## Tabulated distance to the site's neighbours and change in volume per atom of point defects in crystals that contain germanium

Listed below are 15 point defects in crystals that contain germanium together with their distance to the site's neighbours and change in volume per atom. These values were obtained from PBEsol calculations in VASP 6.6.1.

```
crystal,crystal structure,defect,mean distance to neighbours (Å),change in volume (%)
Ge5Sn3,P-43m,16.7% C,2.162,-8.7
Si13Ge,R3m,7.69% P,2.308,-1.3
Ge4SnTe5,Cm,"Sb-doped, cell of 30 atoms",2.887,-1.2
GeSn2Te2Se,P3m1,12.5% In,3.126,-1.0
TiSi2GeO8,Pm,"Ga-doped, cell of 48 atoms",1.944,0.6
ZrHfTiGeO8,Pm,6.25% N,2.048,0.8
MgGeO3,Cm,"Ga-doped, cell of 30 atoms",2.037,1.0
Mg2TiGeO6,R3,"Hf-doped, cell of 40 atoms",2.068,1.4
SiGe2Sn3N8,Pm,12.5% C,1.837,1.8
Si2GeSnO8,Pm,12.5% N,1.856,1.8
HfGe5N8,I-4,"Sb-doped, cell of 28 atoms",2.130,2.7
GeSnTeSe,R3m,25% I,3.088,3.7
Si2Ge2SnC,P3m1,"P-doped, cell of 24 atoms",2.265,4.1
SiGe3O8,C2/m,11.1% Bi,2.141,4.8
SiGe4Sn3,P3m1,25% Sb,2.641,7.1
```

The largest distance to the site's neighbours in the table belongs to GeSn2Te2Se with 12.5% In (3.126 Å). The smallest belongs to SiGe2Sn3N8 with 12.5% C (1.837 Å). The distance to the site's neighbours and the change in volume per atom of these crystals do not appear to be related in any clear way. Averaged over the 3 crystals that contain tellurium, the distance to the site's neighbours is 3.034 Å. For the others, the average is 2.120 Å. A close match in distance to the site's neighbours does not imply a close match in change in volume per atom. The distance to the site's neighbours of Ge5Sn3 with 16.7% C is 2.162 Å and that of Sb-doped HfGe5N8 is 2.130 Å, while the corresponding changes in volume per atom are -8.7 % and 2.7 %.